# Basal-plane Drude plasma energy, density of states near the Fermi level and product of resistivity and mean free path of crystals that contain nitrogen

We calculated the basal-plane Drude plasma energy, density of states near the Fermi level and product of resistivity and mean free path of 8 crystals that contain nitrogen with r2SCAN+D3(BJ)-ATM. The calculations used the unnamed code. The table gives the results. The structures come from an earlier relaxation with PBEsol. Mean atomic masses are taken from the formula alone.

```
crystal  structure  basal-plane Drude plasma energy (eV)  DOS within 0.2 eV of the Fermi level (states/eV per atom)  resistivity × mean free path (×10⁻¹⁶ Ω m²)  mean atomic mass (u)
Al2N      I4_1/amd                                  6.60                                                      0.370                                         9.8                    23
W2N       I4_1/amd                                  5.95                                                      0.533                                         8.4                   127
Nb3CN          R3m                                  5.46                                                      0.496                                         8.8                    61
TaSiN2        P3m1                                  3.72                                                      0.664                                        12.1                    59
TaGaN2        P3m1                                  3.60                                                      0.409                                        13.4                    70
TaAlN2        P3m1                                  3.37                                                      0.481                                        13.9                    59
Zr3CN          R3m                                  3.31                                                      0.643                                        13.9                    60
Ti2N      I4_1/amd                                  3.29                                                      0.406                                        17.7                    37
```

A trend links the two properties. When the basal-plane Drude plasma energy is higher, the product of resistivity and mean free path is usually smaller. Compare Al2N with W2N. The basal-plane Drude plasma energy of Al2N is higher, at 6.60 eV against 5.95 eV. But its product of resistivity and mean free path is larger, at 9.8 ×10⁻¹⁶ Ω m² against 8.4 ×10⁻¹⁶ Ω m².

Zr3CN and Ti2N nearly match in basal-plane Drude plasma energy: 3.31 eV against 3.29 eV. In product of resistivity and mean free path they do not: 13.9 ×10⁻¹⁶ Ω m² against 17.7 ×10⁻¹⁶ Ω m². The product of resistivity and mean free path ranges from 8.4 ×10⁻¹⁶ Ω m² for W2N to 17.7 ×10⁻¹⁶ Ω m² for Ti2N.